Below are 12 aluminium vacancies. For each, the outward shift of the neighbours, maximum shift of a host atom and defect formation energy are given. The values come from r2SCAN calculations in VASP.

| crystal | crystal structure | defect | mean outward shift of neighbours (Å) | max. shift of a host atom (Å) | defect formation energy (eV) |
|---|---|---|---|---|---|
| Al4In2P5N | Cm | Al vacancy (site 3 of 4), cell of 23 atoms | -0.633 | 2.08 | 3.41 |
| Al2InP3 | Pmm2 | Al vacancy (site 3 of 3), cell of 23 atoms | -0.307 | 0.62 | 5.39 |
| GaAlAs2 | Cm | Al vacancy (site 1 of 3), cell of 35 atoms | -0.106 | 0.13 | 4.33 |
| Al4CuRu | P4/mmm | Al vacancy, cell of 23 atoms | -0.065 | 0.35 | 1.60 |
| LuAl2 | cubic Laves | Al vacancy, cell of 23 atoms | -0.050 | 0.05 | 2.22 |
| Al3Pt2 | P-3m1 | Al vacancy (6-fold site), cell of 29 atoms | -0.036 | 0.04 | 2.44 |
| Hf2Al3 | Fdd2 | Al vacancy (11-fold site), cell of 29 atoms | -0.036 | 0.26 | 1.74 |
| TaAl10W | P312 | Al vacancy (site 1 of 5), cell of 35 atoms | -0.017 | 0.06 | 2.27 |
| Al2Ru | I4/mmm | Al vacancy, cell of 26 atoms | -0.016 | 0.16 | 2.90 |
| AlRe2B2 | Cmmm | Al vacancy, cell of 24 atoms | -0.011 | 0.10 | 1.36 |
| AlP | zinc blende | Al vacancy, cell of 53 atoms | 0.017 | 0.02 | 4.00 |
| TiAl | WC type | Al vacancy, cell of 35 atoms | 0.023 | 0.03 | 2.08 |

There is a negative tendency. Where the outward shift of the neighbours is larger, the maximum shift of a host atom is mostly smaller. Compare the Al vacancy in Al2Ru and the Al vacancy in LuAl2. The outward shift of the neighbours of the Al vacancy in Al2Ru is larger: -0.016 Å against -0.050 Å. But its maximum shift of a host atom is larger: 0.16 Å against 0.05 Å. Likewise, the outward shift of the neighbours of the Al vacancy in AlRe2B2, -0.011 Å, is larger than that of the Al vacancy in Al3Pt2, -0.036 Å. The maximum shift of a host atom of the Al vacancy in AlRe2B2 is larger, however: 0.10 Å compared with 0.04 Å. Each defect is neutral. Its energy assumes atoms are exchanged with the pure elements.